The table below lists the minimum optical phonon frequency, volume per atom and effective hole mass of 13 crystals of space group R3m. All values were calculated with r2SCAN in the unnamed code.

```
crystal     min. optical phonon at Γ (cm⁻¹)  volume per atom (Å³)  hole mass (mₑ)
ZnSiN2                                173.4                  10.5             0.7
Sc3AlInN5                             104.3                  11.0             0.7
YSc3AlN5                              114.5                  11.4             0.4
GeC                                   105.4                  11.9             0.4
BaCaTi2O6                            -117.0                  12.3             1.3
B7Sb2As2P3                             69.3                  14.0             0.3
Al4P3N                                 89.2                  17.8             0.4
Al3GaInP5                              53.5                  21.5             0.4
Al5SbAs3P                              48.0                  23.6             0.3
Zn5Te2Se2S                             33.3                  24.4             0.3
Mg4CdSe2S3                             35.8                  24.6             0.7
ScZnAsSe                               44.1                  25.7             1.6
LiInTe2                                32.2                  33.1             0.4
```

Of the crystals listed, LiInTe2 has the largest volume per atom, at 33.1 Å³, and ZnSiN2 has the smallest volume per atom, at 10.5 Å³. The volume per atom and the minimum optical phonon frequency tend to run in opposite directions here. Where the volume per atom is larger, the minimum optical phonon frequency is mostly lower. Compare Al5SbAs3P with BaCaTi2O6: the volume per atom of Al5SbAs3P is larger (23.6 Å³ against 12.3 Å³), while its minimum optical phonon frequency is higher (48.0 cm⁻¹ against -117.0 cm⁻¹). This runs against the tendency. A mean volume per atom of 12.7 Å³ is found for the 4 crystals that contain nitrogen, against 21.2 Å³ for all other crystals in the table. The frequencies in this table follow the common convention that imaginary values are printed with a minus sign. Whenever one appears, the structure it belongs to is not stable in this form.